This table gives the band gap and volume per atom of 15 crystals that contain oxygen. The values come from r2SCAN+D4 calculations run in the unnamed plane-wave code. The mean atomic mass is not a result of the calculations. It follows from the formula.

| crystal | mean atomic mass (u) | band gap (eV) | volume per atom (Å³) |
|---|---|---|---|
| SrBi2O6 (P-31m) | 66.84 | 1.8 | 15.843 |
| Ag2SO4 (Fddd) | 44.54 | 1.7 | 13.469 |
| MgZn4O5 (C2/m) | 36.58 | 2.1 | 9.551 |
| Cu4SeO (P-43m) | 58.19 | 1.4 | 17.048 |
| H3C4O (P2_1/c) | 8.38 | 3.0 | 9.969 |
| H8C13O (P2/c) | 8.19 | 2.7 | 9.397 |
| AlGaO3 (R32) | 28.94 | 5.0 | 8.998 |
| MgZnO2 (P4/mmm) | 30.42 | 2.4 | 9.445 |
| AlInCu2O5 (P6_3/mmc) | 38.77 | 0.0 | 11.141 |
| SrZnO2 (Pnma) | 46.25 | 2.8 | 13.624 |
| KClO3 (R3m) | 24.51 | 5.5 | 15.766 |
| ZnO (R3m) | 40.69 | 1.2 | 11.702 |
| Sr3SiO (Pnma) | 61.39 | 0.6 | 25.469 |
| BiO2 (C2/c) | 80.33 | 1.7 | 14.079 |
| LiH3CO3 (Pna2_1) | 8.75 | 5.9 | 9.278 |

The largest volume per atom in the table belongs to Sr3SiO, at 25.469 Å³. The smallest belongs to AlGaO3, at 8.998 Å³. The mean atomic mass mostly rises with the volume per atom. Crystals with a larger volume per atom usually show a higher mean atomic mass. KClO3 and AlInCu2O5 go against this tendency. KClO3 has the larger volume per atom of the two (15.766 Å³ against 11.141 Å³). Yet its mean atomic mass is lower (24.51 u against 38.77 u). Split the table by whether the crystals contain strontium. The 3 that do have a mean volume per atom of 18.312 Å³. The others average 11.654 Å³. The volume per atom is almost equal for SrBi2O6 (15.843 Å³) and KClO3 (15.766 Å³). The mean atomic mass is 66.84 u for SrBi2O6 and 24.51 u for KClO3.